Calculated work function and density of states near the Fermi level of films with (100) faces

For this exercise I calculated the work function and density of states near the Fermi level of 10 films with (100) faces with r2SCAN+rVV10, running VASP, and collected the results in the table below. The crystal structures come from an earlier relaxation with r2SCAN.

```json
[
  {"crystal": "MgSc2Ga2(100)", "crystal structure": "P4/mbm", "film": "3.6 Å", "work function (eV)": 3.41, "DOS within 0.2 eV of the Fermi level (states/eV per atom)": 1.157},
  {"crystal": "TiAl(100)", "crystal structure": "P4/nmm", "film": "7.0 Å", "work function (eV)": 3.54, "DOS within 0.2 eV of the Fermi level (states/eV per atom)": 0.830},
  {"crystal": "SrPd2Ge2(100)", "crystal structure": "I4/mmm", "film": "8.7 Å", "work function (eV)": 3.93, "DOS within 0.2 eV of the Fermi level (states/eV per atom)": 0.542},
  {"crystal": "ThSb2(100)", "crystal structure": "P4/nmm", "film": "6.5 Å", "work function (eV)": 4.16, "DOS within 0.2 eV of the Fermi level (states/eV per atom)": 0.790},
  {"crystal": "LaRhGe3(100)", "crystal structure": "I4mm", "film": "8.8 Å", "work function (eV)": 4.17, "DOS within 0.2 eV of the Fermi level (states/eV per atom)": 0.453},
  {"crystal": "Ni2Cu5(100)", "crystal structure": "C2/m", "film": "8.2 Å", "work function (eV)": 4.63, "DOS within 0.2 eV of the Fermi level (states/eV per atom)": 0.641},
  {"crystal": "TaSiAs(100)", "crystal structure": "P4/nmm", "film": "8.7 Å", "work function (eV)": 4.68, "DOS within 0.2 eV of the Fermi level (states/eV per atom)": 0.439},
  {"crystal": "RhW(100)", "crystal structure": "Pmma", "film": "13.2 Å", "work function (eV)": 4.90, "DOS within 0.2 eV of the Fermi level (states/eV per atom)": 0.710},
  {"crystal": "NiAs2(100)", "crystal structure": "Pnnm", "film": "4.7 Å", "work function (eV)": 4.95, "DOS within 0.2 eV of the Fermi level (states/eV per atom)": 0.605},
  {"crystal": "RuB2(100)", "crystal structure": "Pmmn", "film": "8.6 Å", "work function (eV)": 5.12, "DOS within 0.2 eV of the Fermi level (states/eV per atom)": 0.272}
]
```

The work function ranges from 3.41 eV for MgSc2Ga2(100) up to 5.12 eV for RuB2(100). In most cases, the crystals whose work function is larger are those whose density of states near the Fermi level is lower.

Not every pair fits. The density of states near the Fermi level of RhW(100) is higher than that of SrPd2Ge2(100) (0.710 states/eV per atom against 0.542 states/eV per atom), although the work function of RhW(100) is larger (4.90 eV against 3.93 eV). The same happens with NiAs2(100) and LaRhGe3(100). Although the work function of NiAs2(100) is larger than that of LaRhGe3(100) (4.95 eV and 4.17 eV), the density of states near the Fermi level of NiAs2(100) is higher: 0.605 states/eV per atom compared with 0.453 states/eV per atom.